Surface energy and mean nearest-neighbour distance, calculated with SevenNet-0 in SevenNet, for 8 films that contain nitrogen. Values are below.

```
crystal        crystal structure    film  surface energy (J/m²)  mean nearest-neighbour distance (Å)
BN(11-20)               wurtzite  12.7 Å                   2.41                                1.527
Ti2CrN3(001)                Immm   4.4 Å                   2.33                                2.031
NbVCN(11-20)                P3m1   4.3 Å                   2.17                                1.984
ScN(11-20)              P6_3/mmc   5.5 Å                   1.25                                2.035
Sc3Al2N5(110)             I4/mmm   8.7 Å                   0.85                                2.074
GdN(001)               rock salt   4.9 Å                   0.74                                2.327
ScInN2(010)                 Pmmn   9.1 Å                   0.64                                2.241
GaN(001)               rock salt  12.7 Å                   0.56                                2.101
```

Trend: larger mean nearest-neighbour distance, lower surface energy. It holds for most rows, not all. GdN(001) and GaN(001) go against this. Mean nearest-neighbour distance: 2.327 Å for GdN(001), 2.101 Å for GaN(001). Surface energy: 0.74 J/m² for GdN(001), 0.56 J/m² for GaN(001). So GdN(001) has the larger mean nearest-neighbour distance but the higher surface energy.